Listed below are 9 point defects in crystals that contain germanium, each with its maximum gap near the Fermi level and substitution energy as calculated with PBE in VASP 6.6.1.

```
crystal    crystal structure                      defect  max. gap near the Fermi level (eV)  substitution energy (eV)
Zr2SiGeO8                I-4  Bi-doped, cell of 24 atoms                               3.042                     8.113
Y2Ge2O7                Fd-3m  Bi-doped, cell of 44 atoms                               1.386                     3.510
Si5GeN8                  I-4   B-doped, cell of 56 atoms                               3.544                     2.871
Si3Ge2                  R-3m  Bi-doped, cell of 30 atoms                               0.382                     1.504
CdCu2GeS4             Pmn2_1  Te-doped, cell of 32 atoms                               0.238                     0.863
Hf3GeO8                P-43m  Zr-doped, cell of 24 atoms                               3.993                     0.271
Si7Ge5                  P3m1  Ga-doped, cell of 36 atoms                               0.401                     0.247
Hf3Ge3N8                 P-6  Al-doped, cell of 28 atoms                               1.528                    −1.163
HfGe5N8                   Pm   O-doped, cell of 28 atoms                               1.034                    −1.202
```

Between Te-doped CdCu2GeS4 and Zr-doped Hf3GeO8 lies the full spread in maximum gap near the Fermi level, from 0.238 eV to 3.993 eV. Here the substitution energy and the maximum gap near the Fermi level appear to vary independently of each other. Splitting the table, the 3 crystals that contain oxygen average 2.807 eV in maximum gap near the Fermi level, and the rest 1.188 eV. All defects considered here are neutral, with energies given for atoms exchanged with the pure elements.